Crystals that contain zinc: shear modulus and effective electron mass

In this exercise we examine 11 crystals that contain zinc. The table reports their shear modulus and effective electron mass, each calculated with PBE as implemented in the unnamed plane-wave code.

| crystal | shear modulus (GPa) | electron mass (mₑ) |
|---|---|---|
| ZrTiZn2O6 (C2/m) | 67 | 1.2 |
| ZrZnO3 (C2/m) | 63 | 0.4 |
| Mg4ZnO5 (R-3m) | 97 | 0.4 |
| HfZn2SnO6 (R3) | 75 | 0.3 |
| MgZnO2 (P-4m2) | 44 | 0.3 |
| Mg2Zn3CdSe3S3 (P31m) | 21 | 0.2 |
| MgZnSn4O10 (Amm2) | 55 | 0.2 |
| MgZr4ZnO10 (Amm2) | 53 | 1.8 |
| K4ZnBiAs (R3m) | 6 | 0.2 |
| Mg2ZnCdO4 (Amm2) | 30 | 0.3 |
| ZnCd3Te2Se2 (Fmm2) | 16 | 0.1 |

A larger effective electron mass is generally accompanied by a higher shear modulus in this table. Consider, as a counterexample, MgZr4ZnO10 and HfZn2SnO6. The effective electron mass is 1.8 mₑ for MgZr4ZnO10 and 0.3 mₑ for HfZn2SnO6, whereas the shear modulus is 53 GPa and 75 GPa, so the shear modulus of MgZr4ZnO10 is lower despite its larger effective electron mass.

The shear modulus ranges from 6 GPa for K4ZnBiAs to 97 GPa for Mg4ZnO5. If we separate the 8 crystals that contain oxygen from the rest, we find a mean shear modulus of 60 GPa for them and of 14 GPa for the others.